Table of density, band gap and mean nearest-neighbour distance for 10 crystals of space group P4/nmm that contain oxygen. The calculations were done in CP2K with PBE. For the mean atomic mass, the formula is all we need, so it isn't a result of the calculations.

```
crystal    density (g/cm³)  band gap (eV)  mean nearest-neighbour distance (Å)  mean atomic mass (u)
Bi2Te2O               7.77          0.464                                2.769                137.83
LaClO                 5.25          4.564                                2.664                 63.45
Bi4TeSO4              8.82          0.000                                2.565                105.96
YClO                  4.52          5.226                                2.532                 46.79
LaCuSeO               6.62          1.437                                2.469                 74.36
P2Te2O                5.22          0.000                                2.419                 66.63
ScClO                 3.03          3.971                                2.362                 32.13
HfSiO                 9.44          0.000                                2.219                 74.19
LiPd2BiO4             7.55          0.270                                2.023                 61.59
TaVO5                 5.50          1.776                                1.750                 44.56
```

Band gap and density tend to move in opposite directions here: where the band gap is larger, the density is mostly lower. Not every pair follows it. For Bi2Te2O the band gap is 0.464 eV and for P2Te2O it is 0.000 eV, but the density of Bi2Te2O (7.77 g/cm³) is higher than that of P2Te2O (5.22 g/cm³).